## Comparison of maximum gap near the Fermi level and maximum atomic spin moment across point defects in crystals that contain nitrogen

This table collects the maximum gap near the Fermi level and maximum atomic spin moment of 11 point defects in crystals that contain nitrogen. The values come from PBE calculations carried out in CP2K. Relaxation of the structures was done separately, with LDA, before the present calculations.

```
crystal,crystal structure,defect,max. gap near the Fermi level (eV),max. spin moment of an atom (μB)
Ga2InN3,P3m1,"Fe-doped, cell of 24 atoms",0.239,3.930
H4NF,P6_3mc,25% O,5.092,0.813
Si3N4,P6_3/m,"C-doped, cell of 28 atoms",2.527,0.773
MgGeN2,Pna2_1,"C-doped, cell of 32 atoms",1.868,0.761
Si5GeN8,Pm,"C-doped, cell of 42 atoms",2.504,0.737
NaCNO,R3m,"Hg-doped, cell of 32 atoms",2.082,0.693
MgSiN2,Pna2_1,"C-doped, cell of 32 atoms",3.163,0.675
TiSiN2O,P2_1,"N vacancy (next to 1 Si and 2 Ti), cell of 29 atoms",1.631,0.557
Mg2SiGeN4,Pc,"N vacancy (site 4 of 4), cell of 31 atoms",1.932,0.413
AlN,wurtzite,"N vacancy, cell of 35 atoms",2.805,0.268
Si3Ge3N8,C2,"In-doped, cell of 28 atoms",2.459,0.165
```

H4NF with 25% O shows the largest maximum gap near the Fermi level of the set, 5.092 eV, and Fe-doped Ga2InN3 the smallest, 0.239 eV. Knowing the maximum gap near the Fermi level of a crystal in this table says little about its maximum atomic spin moment.